**Substitution energy, distance to the site's neighbours and density of states near the Fermi level of point defects in crystals that contain molybdenum**

The table covers 7 point defects in crystals that contain molybdenum. Its columns give the substitution energy, distance to the site's neighbours and density of states near the Fermi level, as calculated with r2SCAN in the unnamed plane-wave code.

```
crystal    crystal structure                      defect  substitution energy (eV)  mean distance to neighbours (Å)  DOS within 0.4 eV of the Fermi level (states/eV per atom)
VMoN2                  P-6m2  Sb-doped, cell of 36 atoms                     7.154                             2.26                                                       0.47
MoN                 P6_3/mmc  Ga-doped, cell of 32 atoms                     2.080                             2.29                                                       0.37
WMoSi2Ge2               Amm2  Mn-doped, cell of 36 atoms                     0.800                             2.62                                                       0.20
MoP                  WC type   W-doped, cell of 36 atoms                     0.533                             2.45                                                       0.39
Mo                       bcc  Rh-doped, cell of 32 atoms                     0.512                             2.77                                                       0.67
MoB2                    R-3m   W-doped, cell of 24 atoms                     0.285                             2.34                                                       0.28
Mo3B2                 P4/mbm  Nb-doped, cell of 30 atoms                    −0.305                             2.64                                                       0.49
```

Sb-doped VMoN2 has the highest substitution energy in the table (7.154 eV). The lowest belongs to Nb-doped Mo3B2 (−0.305 eV). The table shows a tendency. The higher the substitution energy, the smaller the distance to the site's neighbours, in most cases. Mn-doped WMoSi2Ge2 and W-doped MoB2 are an exception. Mn-doped WMoSi2Ge2 has the higher substitution energy (0.800 eV against 0.285 eV). Yet its distance to the site's neighbours is larger, at 2.62 Å against 2.34 Å.